The table lists 6 crystals that contain copper with their elastic constant C44 and minimum optical phonon frequency. All values were calculated with MACE-MPA-0 in MACE.

```
crystal   structure  C44 (GPa)  min. optical phonon at Γ (cm⁻¹)
TlCuSe2       P-4m2         12                               36
Cu3PO4F3         R3          6                               55
GaCuBS4         I-4         33                               97
AlCu2Ag        P4mm         66                              104
AlCdNiCu      F-43m         50                              122
AlNiCuPt       P4mm         91                              133
```

The minimum optical phonon frequency and the elastic constant C44 tend to rise together. A higher minimum optical phonon frequency usually comes with a higher elastic constant C44. Cu3PO4F3 and TlCuSe2 go against this. Cu3PO4F3 has a higher minimum optical phonon frequency (55 cm⁻¹ against 36 cm⁻¹), yet its elastic constant C44 is lower (6 GPa against 12 GPa). The mean elastic constant C44 is 69 GPa for the 3 crystals that contain aluminium, and 17 GPa for the others.